### Table of band gaps, crystals of space group P-3m1 that contain oxygen

We calculated band gaps for 12 crystals of space group P-3m1 that contain oxygen. The runs used MS2 in GPAW. Results are in the table. All geometries come from a prior relaxation with PBE. Note on the mass column: it is taken from the formula and was not calculated.

| crystal | mean atomic mass (u) | band gap (eV) |
|---|---|---|
| Na2AlGaO4 | 25.84 | 1.5 |
| GaInCu2O4 | 46.95 | 0.2 |
| MoTe2O9 | 41.26 | 0.4 |
| RbAu3O2 | 118.06 | 1.9 |
| TlAu3O2 | 137.88 | 0.7 |
| AlGa2InO6 | 37.72 | 2.1 |
| KAu3O2 | 110.33 | 1.8 |
| AlInCu2O4 | 41.61 | 0.5 |
| NaAu3O2 | 107.65 | 1.4 |
| W2MoO9 | 50.64 | 0.4 |
| ScInCu2O4 | 43.86 | 0.5 |
| AlGaAg2O4 | 47.06 | 0.9 |

There is no clear trend between the mean atomic mass and the band gap here.